# Maximum atomic spin moment and band gap of single layers

The table lists maximum atomic spin moment and band gap for 9 single layers. We compute every value with PBEsol, running GPAW. The geometry comes from another method: we relax each crystal structure with rev-vdW-DF2 before computing anything else.

```
crystal    max. spin moment of an atom (μB)  band gap (eV)
V3Te3Se2S                              0.98            0.0
FeI2                                   3.28            0.0
CrTeSe                                 2.46            0.0
NbCrTe4                                2.43            0.0
FeTe                                   1.84            0.0
FeCl2                                  3.40            0.0
NiI2                                   1.26            0.2
CrGaS2Br2                              2.70            0.4
CrBr3                                  2.77            1.5
```

The maximum atomic spin moment runs from 0.98 μB for V3Te3Se2S up to 3.40 μB for FeCl2. If we plot band gap against maximum atomic spin moment for these crystals, we get no clear pattern. Averaging the maximum atomic spin moment over the 4 crystals that contain tellurium gives 1.93 μB. Over the remaining crystals it gives 2.68 μB.